### Computed density and band gap for selected crystals that contain lutetium

In the table, 6 crystals that contain lutetium appear with their density and band gap. Each value was calculated with TPSS in VASP.

\begin{tabular}{lrrr}
\hline
crystal & structure & density (g/cm³) & band gap (eV) \\
\hline
LuYB4C4 & P4/m & 6.072 & 0.000 \\
LuYSi2O7 & C2 & 5.114 & 5.062 \\
Lu2InN3 & P-3m1 & 11.165 & 1.115 \\
LuYO3 & cubic perovskite & 7.317 & 1.045 \\
LaLuO3 & P3m1 & 8.286 & 4.249 \\
LaLuAl2O6 & P4/mmm & 7.541 & 3.237 \\
\hline
\end{tabular}

Of all entries, LuYSi2O7 had the largest band gap (5.062 eV) and LuYB4C4 the smallest band gap (0.000 eV). Comparing the columns for density and band gap revealed no clear tendency in either direction.